## Calculated maximum atomic spin moment and density of crystals of three elements

For 9 crystals of three elements, the table gives the maximum atomic spin moment and density as calculated with LDA in VASP 6.6.1.

| crystal | max. spin moment of an atom (μB) | density (g/cm³) |
|---|---|---|
| TiNbO4 (P-4m2) | 0.411 | 5.823 |
| Co4Ni2Ir (Cm) | 1.552 | 12.138 |
| CoRh2O4 (spinel) | 2.237 | 7.500 |
| Fe2NiPt (Pmmm) | 2.534 | 12.857 |
| TiCrN2 (P4/mmm) | 2.040 | 6.090 |
| Co3Ni3Pt2 (P-4m2) | 1.585 | 13.589 |
| CoNiCu (P3m1) | 1.432 | 9.724 |
| LaCo3B (Pm-3m) | 0.259 | 8.841 |
| LaNdH6 (R-3m) | 2.943 | 6.238 |

In this table, density and maximum atomic spin moment show no clear relation. The table places Co3Ni3Pt2 at one end of the density range, with 13.589 g/cm³, and TiNbO4 at the other, with 5.823 g/cm³. A mean density of 12.077 g/cm³ holds for the 4 crystals that contain nickel, against 6.898 g/cm³ for the remaining ones.